Calculated change in volume per atom and distance to the site's neighbours of oxygen-doped crystals that contain fluorine

All entries in the table come from PET-OMat-S calculations in UPET and give the change in volume per atom and distance to the site's neighbours of 6 oxygen-doped crystals that contain fluorine.

```
crystal  crystal structure                     defect  change in volume (%)  mean distance to neighbours (Å)
AgHF2                 R-3m  O-doped, cell of 32 atoms                -1.758                           1.0126
InBF4                 Pnma  O-doped, cell of 24 atoms                -0.610                           1.4241
Cs4HI2F               Cmmm  O-doped, cell of 32 atoms                 0.014                           2.8332
SrF2                  Pnma  O-doped, cell of 24 atoms                 0.319                           2.7121
CaF2              fluorite  O-doped, cell of 24 atoms                 0.379                           2.4116
H4NF                P6_3mc  O-doped, cell of 36 atoms                 1.124                           1.1589
```

Of all entries, O-doped H4NF has the largest change in volume per atom, at 1.124 %, and O-doped AgHF2 the smallest change in volume per atom, at -1.758 %. Knowing the distance to the site's neighbours of a crystal here says little about its change in volume per atom.